Band gaps of crystals that contain oxygen

This section reports the band gaps of 12 crystals that contain oxygen. The values were computed at the RPBE level using SIESTA 5.4.2. The structures were not relaxed at the level used here. They were relaxed beforehand with PBEsol. The mean atomic mass is not a calculated result. It follows directly from the chemical formula.

```
crystal     structure  band gap (eV)  mean atomic mass (u)
VRuO3             R32          0.000                 40.00
LaLuAl2O6         R32          5.016                 46.38
RbRu2O6         Fd-3m          0.000                 42.62
HfTiSn2O6      P4/mmm          1.129                 55.98
BaSrZrHfO6       P4mm          3.393                 59.07
Cd2AgH3O       P4/mmm          0.000                 50.24
Zr3HfO8         Pm-3m          3.433                 48.35
TiGeO4           Cmmm          1.251                 30.75
ZrO2         P4_2/nmc          4.021                 41.07
Sr2HfMnO6      P4/mmm          0.000                 50.47
Ga2O3            R-3c          2.862                 37.49
RuSnPb2O6        I4/m          0.000                 73.02
```

The 3 crystals that contain zirconium have a mean band gap of 3.616 eV. For the others, the mean is 1.140 eV. There is no discernible relation between the mean atomic mass and the band gap in these data.